### Films with (001) faces: mean nearest-neighbour distance and surface energy

Table contents: mean nearest-neighbour distance and surface energy of 12 films with (001) faces, from PET-OMAD-S calculations performed with UPET.

```
crystal       crystal structure    film  mean nearest-neighbour distance (Å)  surface energy (J/m²)
SiGeO4(001)                P2_1  14.1 Å                               1.6477                  1.552
LiNiO2(001)            I4_1/amd   8.3 Å                               1.9014                  1.380
Sc2InN3(001)               Immm  19.2 Å                               2.1825                  2.709
Sc4InN5(001)               I4/m   6.8 Å                               2.1867                  1.193
ZrN(001)              rock salt  11.5 Å                               2.2329                  1.452
ZrC(001)              rock salt   9.4 Å                               2.2653                  1.817
GaInS3(001)                C2/m  14.0 Å                               2.3420                  0.714
Si(001)                I4_1/amd   4.6 Å                               2.4143                  0.962
BaPtGe(001)               P2_13  10.3 Å                               2.6367                  0.880
MgSe(001)             rock salt  13.6 Å                               2.6764                  0.378
PbSe(001)             rock salt  15.4 Å                               2.9394                  0.245
Ca2Sn(001)                 Pnma   4.8 Å                               3.0979                  0.713
```

A larger mean nearest-neighbour distance is mostly accompanied by a lower surface energy. Compared with LiNiO2(001), ZrC(001) has a larger mean nearest-neighbour distance (2.2653 Å against 1.9014 Å), while its surface energy is higher (1.817 J/m² against 1.380 J/m²). Another exception concerns Sc2InN3(001) and SiGeO4(001). Although Sc2InN3(001) has the larger mean nearest-neighbour distance of the two (2.1825 Å against 1.6477 Å), the surface energy of Sc2InN3(001) is higher (2.709 J/m² against 1.552 J/m²). For Sc2InN3(001) and Sc4InN5(001), mean nearest-neighbour distance agrees closely (2.1825 Å against 2.1867 Å), but surface energy does not (2.709 J/m² against 1.193 J/m²). The mean nearest-neighbour distance ranges from 1.6477 Å for SiGeO4(001) to 3.0979 Å for Ca2Sn(001).